This table collects our LAK results for the density of states near the Fermi level and Fermi velocity of 13 crystals that contain germanium. We run all calculations in VASP. We relax the crystal structures with PBE before these calculations.

| crystal | structure | DOS within 0.2 eV of the Fermi level (states/eV per atom) | mean Fermi velocity (×10⁵ m/s) |
|---|---|---|---|
| MnFe2Ge | Heusler | 1.026 | 2.8 |
| Ni2SiGe | P4/mmm | 0.549 | 5.0 |
| Si2GeC | R3m | 0.191 | 6.6 |
| WGe2 | I4/mmm | 0.171 | 4.8 |
| Ni2RuGe | Heusler | 1.044 | 1.9 |
| TaGeSnC | Pmm2 | 0.506 | 5.1 |
| GeSnPb2 | P3m1 | 0.569 | 6.3 |
| GePb2C | P-4m2 | 0.333 | 4.2 |
| SiGe2Pb | P3m1 | 0.151 | 4.0 |
| SiGe | NiAs type | 0.321 | 12.2 |
| MnCo2Ge | Heusler | 0.384 | 5.1 |
| MnGeN2 | P3m1 | 0.343 | 2.8 |
| LaGePb | P-6m2 | 0.556 | 5.8 |

The density of states near the Fermi level is highest for Ni2RuGe, at 1.044 states/eV per atom, and lowest for SiGe2Pb, at 0.151 states/eV per atom. The density of states near the Fermi level does not follow the Fermi velocity in any clear way in this set.